# Minimum direct gap, volume per atom and effective hole mass of crystals of space group P3m1

For 11 crystals of space group P3m1, minimum direct gap, volume per atom and effective hole mass were calculated with AM05 using Quantum ESPRESSO. The results are given below.

```
crystal     minimum direct gap (eV)  volume per atom (Å³)  hole mass (mₑ)
MgBeCd2Te4                    1.259                  31.4           0.307
MgZn2BeTe4                    1.690                  28.0           0.327
ZnBeTe2                       1.839                  25.2           0.305
Al4SbAs3                      0.581                  24.5           0.260
Al4As3P                       1.698                  22.4           0.306
ZnBeS2                        3.182                  16.7           0.552
La2YScO6                      3.361                  14.0           3.950
LaScO3                        3.783                  13.7           1.922
La2YAlO6                      3.004                  13.6           4.018
LuYO3                         4.523                  12.7           0.832
ZnSiN2                        0.731                  10.5           0.620
```

The largest effective hole mass in the table belongs to La2YAlO6 (4.018 mₑ), the smallest to Al4SbAs3 (0.260 mₑ). A larger volume per atom is mostly accompanied by a smaller effective hole mass. MgBeCd2Te4 and Al4SbAs3 deviate from this tendency. MgBeCd2Te4 has the larger volume per atom of the two (31.4 Å³ against 24.5 Å³), yet its effective hole mass is larger than that of Al4SbAs3 (0.307 mₑ against 0.260 mₑ). LaScO3 and La2YAlO6 have nearly the same volume per atom (13.7 Å³ and 13.6 Å³) but clearly different effective hole masses (1.922 mₑ and 4.018 mₑ). For the subset of 3 crystals that contain lanthanum, the average effective hole mass is 3.297 mₑ. The complementary subset averages 0.439 mₑ.